### Calculated net spin moment per atom and formation energy for crystals of space group P4/mmm

The table gives net spin moment per atom and formation energy for 13 crystals of space group P4/mmm, calculated with PBE in the unnamed code.

\begin{tabular}{lrr}
\hline
crystal & net moment per atom (μB) & formation energy (eV/atom) \\
\hline
MgMnF4 & 0.833 & -2.810 \\
AlFe2Co & 1.480 & -0.206 \\
InFe2Co & 1.564 & 0.174 \\
FeCo2Ni & 1.634 & -0.031 \\
FeCoNi6 & 1.064 & -0.032 \\
Ba2VPO6 & 0.168 & -2.260 \\
BaHfFe2O6 & 0.544 & -1.894 \\
Mn2ZnPd & 1.936 & -0.034 \\
FeNi4Ir2Ge & 0.696 & -0.116 \\
Mn2HgSi & 1.186 & 0.060 \\
Fe7Co4Ni3 & 1.995 & -0.006 \\
Mn3Fe4Pt & 1.842 & 0.077 \\
Zn2Co6BN & 0.290 & -0.047 \\
\hline
\end{tabular}

A larger net spin moment per atom tends to go with a higher formation energy, though not without exceptions. The tendency fails for Mn2ZnPd and Mn2HgSi: net spin moment per atom 1.936 μB against 1.186 μB, formation energy -0.034 eV/atom against 0.060 eV/atom. The crystal with the larger net spin moment per atom, Mn2ZnPd, has the lower formation energy. MgMnF4 and Zn2Co6BN are also an exception: MgMnF4 has the larger net spin moment per atom (0.833 μB against 0.290 μB), yet its formation energy is lower (-2.810 eV/atom against -0.047 eV/atom).

Not all of these crystals are necessarily possible to make, which these calculations cannot show, and some exist only on paper.